**Work function, density of states near the Fermi level and mean nearest-neighbour distance computed for films with (110) faces**

For 7 films with (110) faces, work function, density of states near the Fermi level and mean nearest-neighbour distance were computed at the PBEsol level with the unnamed code, as listed below.

\begin{tabular}{lrrrrr}
\hline
crystal & crystal structure & film & work function (eV) & DOS within 0.2 eV of the Fermi level (states/eV per atom) & mean nearest-neighbour distance (Å) \\
\hline
ZrTi3CrN5(110) & I4mm & 4.3 Å & 2.73 & 0.5 & 2.0347 \\
ZrC(110) & – & 8 Å, Zr at the surface & 3.56 & 0.5 & 2.2539 \\
Zn4NiCuPt2(110) & – & 9 Å, Cu at the surface & 4.91 & 0.3 & 2.5449 \\
Cu(110) & – & 11 Å, Cu at the surface & 4.50 & 0.3 & 2.4676 \\
Al2CoIr(110) & – & 8 Å, Al at the surface & 5.02 & 0.6 & 2.4795 \\
GaPt(110) & – & 10 Å, Ga at the surface & 4.76 & 0.4 & 2.5220 \\
FeCoB(110) & Fmmm & 5.3 Å & 4.54 & 0.9 & 2.0288 \\
\hline
\end{tabular}

The mean nearest-neighbour distance ranges from 2.0288 Å for FeCoB(110) to 2.5449 Å for Zn4NiCuPt2(110). A larger work function tends to go with a larger mean nearest-neighbour distance in this set. The trend breaks for FeCoB(110) and ZrC(110). Although the work function of FeCoB(110) is larger, at 4.54 eV against 3.56 eV, its mean nearest-neighbour distance of 2.0288 Å is smaller than the 2.2539 Å of ZrC(110).